Using UPET 0.3.1 at the PET-OMAD-S level, we calculated the Poisson's ratio, mean nearest-neighbour distance and shear modulus of 9 crystals of space group Pa-3. The values are listed below.

```json
[
  {"crystal": "AuSb2", "Poisson's ratio": 0.3651, "mean nearest-neighbour distance (Å)": 2.77, "shear modulus (GPa)": 24.2},
  {"crystal": "PtSb2", "Poisson's ratio": 0.2931, "mean nearest-neighbour distance (Å)": 2.68, "shear modulus (GPa)": 51.3},
  {"crystal": "PdSb2", "Poisson's ratio": 0.3393, "mean nearest-neighbour distance (Å)": 2.68, "shear modulus (GPa)": 34.1},
  {"crystal": "OsTe2", "Poisson's ratio": 0.2443, "mean nearest-neighbour distance (Å)": 2.65, "shear modulus (GPa)": 81.7},
  {"crystal": "FeTe2", "Poisson's ratio": 0.2114, "mean nearest-neighbour distance (Å)": 2.56, "shear modulus (GPa)": 78.0},
  {"crystal": "PtAs2", "Poisson's ratio": 0.2713, "mean nearest-neighbour distance (Å)": 2.45, "shear modulus (GPa)": 77.0},
  {"crystal": "AlAs", "Poisson's ratio": 0.2593, "mean nearest-neighbour distance (Å)": 2.42, "shear modulus (GPa)": 38.3},
  {"crystal": "FeSe2", "Poisson's ratio": 0.1884, "mean nearest-neighbour distance (Å)": 2.36, "shear modulus (GPa)": 108.0},
  {"crystal": "FeS2", "Poisson's ratio": 0.1956, "mean nearest-neighbour distance (Å)": 2.20, "shear modulus (GPa)": 128.6}
]
```

As the Poisson's ratio becomes higher, the shear modulus mostly becomes lower, with some exceptions. PtSb2 and AlAs go against this tendency. The Poisson's ratio is higher for PtSb2 (0.2931) than for AlAs (0.2593), whereas the shear modulus of PtSb2, 51.3 GPa, is higher than that of AlAs, 38.3 GPa. For the 3 crystals that contain iron, the mean shear modulus comes to 104.9 GPa. For all other crystals it is 51.1 GPa.